For 10 crystals of two elements, we calculated the minimum optical phonon frequency, mean nearest-neighbour distance and shear modulus with PET-OMat-S, using UPET. The results are collected in the table below.

| crystal | min. optical phonon at Γ (cm⁻¹) | mean nearest-neighbour distance (Å) | shear modulus (GPa) |
|---|---|---|---|
| AgSn3 (P-6m2) | 22.58 | 3.098 | 12.4 |
| MnPt4 (I4/mmm) | 57.09 | 2.728 | 64.0 |
| Li2Ag (P6/mmm) | -95.79 | 2.661 | 13.4 |
| LuCu5 (P6/mmm) | 36.84 | 2.549 | 44.7 |
| Ga4W (Immm) | 14.76 | 2.475 | 39.8 |
| Co3Ni2 (P-3m1) | 44.87 | 2.467 | 89.5 |
| CuSi2 (I4/mcm) | 39.33 | 2.455 | 18.1 |
| MnFe2 (Cmmm) | 63.79 | 2.438 | 77.2 |
| MnFe3 (R-3m) | 153.47 | 2.438 | 82.1 |
| Zn3O4 (Fd-3m) | 114.42 | 2.001 | 33.2 |

Of all entries, AgSn3 has the largest mean nearest-neighbour distance (3.098 Å), while Zn3O4 has the smallest (2.001 Å). As a rule, the minimum optical phonon frequency tends to be lower where the mean nearest-neighbour distance is larger. An example that does not fit is MnPt4, whose mean nearest-neighbour distance (2.728 Å) is larger than that of Ga4W (2.475 Å), although its minimum optical phonon frequency (57.09 cm⁻¹) is higher than that of Ga4W (14.76 cm⁻¹). A further exception is AgSn3 compared with Li2Ag. The mean nearest-neighbour distance of AgSn3 is larger (3.098 Å versus 2.661 Å), while its minimum optical phonon frequency is higher (22.58 cm⁻¹ versus -95.79 cm⁻¹). With 2.455 Å and 2.438 Å, CuSi2 and MnFe3 are nearly equal in mean nearest-neighbour distance, yet the minimum optical phonon frequency is 39.33 cm⁻¹ for CuSi2 and 153.47 cm⁻¹ for MnFe3.

In the phonon table, negative frequencies are how the code reports imaginary frequencies. An imaginary frequency means the structure is not stable in this form.